I've put the net spin moment per atom, degree of spin polarisation near the Fermi level and density of states near the Fermi level of 8 crystals of space group Pm-3m into the table below. The figures come from LAK calculations run in VASP 6.6.1. The structures had already been relaxed with PBEsol before any of these calculations. The mean atomic mass isn't a calculated result, of course: it follows directly from the formula.

| crystal | net moment per atom (μB) | degree of spin polarisation (%) | DOS within 0.2 eV of the Fermi level (states/eV per atom) | mean atomic mass (u) |
|---|---|---|---|---|
| Fe4N | 2.172 | 69.2 | 0.49 | 47 |
| Fe4P | 2.170 | 55.1 | 0.53 | 51 |
| Fe4C | 2.129 | 64.0 | 0.61 | 47 |
| Mn3ZnC | 1.833 | 3.3 | 0.45 | 48 |
| ZnFe3C | 1.412 | 59.4 | 0.68 | 49 |
| AlFe3Ge | 1.321 | 61.8 | 0.78 | 53 |
| AlFe3C | 1.223 | 52.7 | 0.63 | 41 |
| Li3VTe4 | 0.564 | 81.6 | 0.87 | 73 |

There is a general tendency for the density of states near the Fermi level to be lower where the net spin moment per atom is larger. Take Fe4P and Mn3ZnC, which do not fit: the net spin moment per atom of Fe4P is larger (2.170 μB, against 1.833 μB for Mn3ZnC), whilst its density of states near the Fermi level is higher (0.53 states/eV per atom, against 0.45 states/eV per atom). Fe4N has the largest net spin moment per atom in the table, at 2.172 μB, and Li3VTe4 the smallest, at 0.564 μB.